**Calculated minimum direct gaps of crystals of three elements**

For 18 crystals of three elements, the minimum direct gaps below were computed with PBE using CP2K. Before these calculations, the structures were relaxed using PBEsol. The mean atomic mass follows directly from the formula.

```
crystal   structure  minimum direct gap (eV)  mean atomic mass (u)
Cs2NaBr3      P-3m1                      4.1                  88.1
CsBSe3       P2_1/c                      1.8                  76.1
WPbO5            Pm                      1.1                  67.3
KTa3O8         Pmmn                      3.3                  59.2
FeAsCl       Pmn2_1                      0.5                  55.4
TaAlO4           Pc                      3.3                  45.3
ZrTiS4       P2_1/m                      0.5                  44.6
HfTi2O6          C2                      3.9                  41.1
Sc5In2N7      I-4m2                      1.8                  39.5
Y3AlO6           R3                      4.8                  39.0
ZnSeO3         Pbca                      4.1                  38.5
Zn2GeO4       I-42d                      2.1                  38.2
MgZn4O5       I-4m2                      1.1                  36.6
ScGaN2        Fd-3m                      1.5                  35.7
Mg4SiGe        R-3m                      0.9                  33.0
ZrTi3O8        Pmmm                      1.9                  30.2
Sc2AlN3        Immm                      1.6                  26.5
NaLiS2     P6_3/mmc                      0.9                  23.5
```

These data show no clear trend of minimum direct gap with mean atomic mass.